Values of density of states near the Fermi level and mean nearest-neighbour distance for films with (001) faces

The following 9 films with (001) faces are shown with density of states near the Fermi level and mean nearest-neighbour distance. The calculations used PBEsol and were run in VASP 6.6.1.

| crystal | crystal structure | film | DOS within 0.2 eV of the Fermi level (states/eV per atom) | mean nearest-neighbour distance (Å) |
|---|---|---|---|---|
| LiTiO2(001) | I4_1/amd | 6.3 Å | 0.25 | 1.99 |
| Y2Al3BiAs(001) | – | 14 Å, Bi at the surface | 0.35 | 2.80 |
| In(001) | I4/mmm | 13.6 Å | 0.43 | 3.27 |
| HfN(001) | rock salt | 9.0 Å | 0.44 | 2.17 |
| Li(001) | fcc | 17.2 Å | 0.52 | 3.04 |
| FeB(001) | Pnma | 9.9 Å | 0.69 | 1.91 |
| TiSi2(001) | – | 8 Å, Ti at the surface | 0.77 | 2.51 |
| WMo(001) | Pmmm | 4.4 Å | 1.01 | 2.57 |
| Pt2Ir3(001) | – | 10 Å, Pt at the surface | 1.18 | 2.70 |

At 3.27 Å, the mean nearest-neighbour distance of In(001) is the largest here. The mean nearest-neighbour distance of FeB(001), 1.91 Å, is the smallest. Knowing the mean nearest-neighbour distance of a crystal here says little about its density of states near the Fermi level.